Table of volume per atom and density for crystals that contain arsenic

For 8 crystals that contain arsenic, volume per atom and density as calculated with PET-OMAD-S using UPET 0.3.1. Mean atomic mass follows from the formula, not from the calculations.

```
crystal,structure,volume per atom (Å³),mean atomic mass (u),density (g/cm³)
WBiAs,Pmn2_1,21.62,156,11.976
Sn3SbAs2,Immm,24.91,105,6.973
AlGa2In2SbAs4,Cm,25.98,82,5.224
In5AsP4,I-4m2,25.96,77,4.944
Ga5SbAs6,Pmm2,24.29,77,5.240
AlGa5As6,P31m,22.76,69,5.017
ZnGeAsP,R3m,21.15,61,4.788
Al4SbAs2P,I-4,23.63,51,3.605
```

Density is highest for WBiAs (11.976 g/cm³) and lowest for Al4SbAs2P (3.605 g/cm³). Mostly, a crystal with a higher density also has a higher mean atomic mass. Ga5SbAs6 and AlGa2In2SbAs4 go against this. Ga5SbAs6 has the higher density (5.240 g/cm³ against 5.224 g/cm³) but a lower mean atomic mass (77 u against 82 u). Density follows from mean atomic mass (u) over volume per atom (Å³), times 1.6605 for g/cm³. The 3 crystals that contain phosphorus have a mean density of 4.446 g/cm³, the others 6.886 g/cm³.